# Calculated minimum direct gap and density of crystals of two elements

This table collects calculated minimum direct gap and density for 11 crystals of two elements. All values come from rev-vdW-DF2 calculations carried out in VASP 6.6.1.

```
crystal    structure  minimum direct gap (eV)  density (g/cm³)
MgTe            R-3m                      2.0            3.817
TeBr4       I4_1/amd                      2.3            4.388
Lu2O3           C2/m                      3.7           10.135
SeBr            Aea2                      1.3            4.619
SI              Aea2                      1.4            4.183
CaF2            Pnma                      7.8            3.505
ClF3          Cmc2_1                      2.7            2.623
TlI      zinc blende                      2.6            4.591
BP       zinc blende                      3.5            2.968
GaSe            R-3m                      0.5            4.934
TlF           P4/nmm                      2.9            8.624
```

Across the table, the density does not follow the minimum direct gap in any evident way. The density ranges from 2.623 g/cm³ for ClF3 to 10.135 g/cm³ for Lu2O3.